**Outward shift of the neighbours and defect formation energy of point defects in crystals that contain titanium**

Here are calculated outward shift of the neighbours and defect formation energy for 9 point defects in crystals that contain titanium. The calculations were done with PBE in VASP.

<table>
<tr><th>crystal</th><th>crystal structure</th><th>defect</th><th>mean outward shift of neighbours (Å)</th><th>defect formation energy (eV)</th></tr>
<tr><td>Ti3NbO8</td><td>Pmm2</td><td>Ti vacancy (site 1 of 3), cell of 23 atoms</td><td>0.31</td><td>8.67</td></tr>
<tr><td>ZrTiPt2Si4</td><td>Pm</td><td>Si vacancy (site 1 of 4), cell of 31 atoms</td><td>-0.05</td><td>0.34</td></tr>
<tr><td>TiAl10Mo</td><td>P312</td><td>Al vacancy (site 3 of 5), cell of 35 atoms</td><td>-0.02</td><td>2.05</td></tr>
<tr><td>Ti4Al7Pt</td><td>Pmmm</td><td>Al vacancy (site 3 of 5), cell of 23 atoms</td><td>-0.02</td><td>2.36</td></tr>
<tr><td>LiTi2SbS6</td><td>R3</td><td>Ti vacancy (site 1 of 2), cell of 29 atoms</td><td>0.04</td><td>6.30</td></tr>
<tr><td>TiZn2O4</td><td>P4_122</td><td>Zn-on-Ti antisite, cell of 28 atoms</td><td>0.10</td><td>8.02</td></tr>
<tr><td>BaSrTi2O6</td><td>Amm2</td><td>O vacancy (site 2 of 4), cell of 29 atoms</td><td>0.12</td><td>5.36</td></tr>
<tr><td>Ti5SiN8</td><td>I-4</td><td>Ti vacancy (site 1 of 2), cell of 27 atoms</td><td>0.13</td><td>10.39</td></tr>
<tr><td>ZrTiN2</td><td>P-6m2</td><td>Zr vacancy, cell of 35 atoms</td><td>0.08</td><td>3.53</td></tr>
</table>

Outward shift of the neighbours ranges from -0.05 Å for the Si vacancy in ZrTiPt2Si4 up to 0.31 Å for the Ti vacancy in Ti3NbO8. As a rule, the larger the outward shift of the neighbours, the higher the defect formation energy, although the trend is not strict. The Ti vacancy in Ti3NbO8 does not fit the trend. Compared with the Ti vacancy in Ti5SiN8, its outward shift of the neighbours is larger (0.31 Å against 0.13 Å), while its defect formation energy is lower (8.67 eV against 10.39 eV). All defects here are neutral. Their energies refer to exchanging atoms with the pure elements.